Density and mean nearest-neighbour distance for crystals of two elements

Calculated values of density and mean nearest-neighbour distance for 11 crystals of two elements follow. Method: PBEsol. Program: GPAW 26.7.0.

```json
[
  {"crystal": "FeO (rock salt)", "density (g/cm³)": 6.2, "mean nearest-neighbour distance (Å)": 2.130},
  {"crystal": "TiCo (P4/nmm)", "density (g/cm³)": 6.8, "mean nearest-neighbour distance (Å)": 2.455},
  {"crystal": "LaPd5 (P6/mmm)", "density (g/cm³)": 10.3, "mean nearest-neighbour distance (Å)": 2.735},
  {"crystal": "NiCu5 (C2/m)", "density (g/cm³)": 9.3, "mean nearest-neighbour distance (Å)": 2.503},
  {"crystal": "Ti2B (Fd-3m)", "density (g/cm³)": 4.2, "mean nearest-neighbour distance (Å)": 2.178},
  {"crystal": "Ru2Si (P-62m)", "density (g/cm³)": 9.6, "mean nearest-neighbour distance (Å)": 2.359},
  {"crystal": "NiRu (R-3m)", "density (g/cm³)": 11.0, "mean nearest-neighbour distance (Å)": 2.557},
  {"crystal": "NiIr5 (P-6m2)", "density (g/cm³)": 20.8, "mean nearest-neighbour distance (Å)": 2.630},
  {"crystal": "In4Cu (I4_1/a)", "density (g/cm³)": 7.8, "mean nearest-neighbour distance (Å)": 2.722},
  {"crystal": "LiZn7 (P-6m2)", "density (g/cm³)": 6.9, "mean nearest-neighbour distance (Å)": 2.666},
  {"crystal": "YSc (WC type)", "density (g/cm³)": 4.1, "mean nearest-neighbour distance (Å)": 3.320}
]
```

Range of the density: from 4.1 g/cm³ for YSc to 20.8 g/cm³ for NiIr5. No trend links the density to the mean nearest-neighbour distance among the listed crystals. Of the listed crystals, 3 contain nickel. Their mean density is 13.7 g/cm³, against 7.0 g/cm³ for the remainder.